### Outward shift of the neighbours and density of states near the Fermi level of point defects in crystals that contain boron

This brief covers 13 point defects in crystals that contain boron. For each, it gives outward shift of the neighbours and density of states near the Fermi level. The values come from r2SCAN calculations run in the unnamed code.

| crystal | crystal structure | defect | mean outward shift of neighbours (Å) | DOS within 0.4 eV of the Fermi level (states/eV per atom) |
|---|---|---|---|---|
| YScCo4B4 | P4/mmm | Sc vacancy, cell of 39 atoms | -0.021 | 0.39 |
| Lu2AlGaB8 | Amm2 | B vacancy (site 1 of 5), cell of 23 atoms | 0.108 | 0.18 |
| WMoB | P3m1 | W-on-Mo antisite, cell of 27 atoms | 0.001 | 0.37 |
| NbB2 | P6/mmm | Nb vacancy, cell of 23 atoms | -0.044 | 0.24 |
| MgAl3B8 | Pmmm | Al vacancy (site 2 of 2), cell of 47 atoms | 0.010 | 0.10 |
| GaBSb2 | P3m1 | Ga-on-Sb antisite (next to 4 B), cell of 32 atoms | -0.088 | 0.13 |
| GaB6As | C2 | B vacancy (site 11 of 12), cell of 31 atoms | -0.184 | 0.11 |
| Re7B3 | P6_3mc | Re vacancy (site 1 of 3), cell of 39 atoms | -0.143 | 0.47 |
| ThTiB4 | Cmmm | Th vacancy, cell of 23 atoms | 0.007 | 0.33 |
| Mo3B2 | P4/mbm | Mo vacancy (6-fold site), cell of 29 atoms | -0.029 | 0.47 |
| TiCrMo2B4 | Amm2 | Mo vacancy, cell of 23 atoms | -0.015 | 0.43 |
| MoB4 | Immm | B vacancy, cell of 39 atoms | 0.105 | 0.18 |
| NiB | Cmcm | Ni vacancy, cell of 23 atoms | -0.005 | 0.30 |

At the top of the outward shift of the neighbours range is the B vacancy in Lu2AlGaB8, with 0.108 Å. At the bottom is the B vacancy in GaB6As, with -0.184 Å. Knowing the outward shift of the neighbours of a crystal here says little about its density of states near the Fermi level.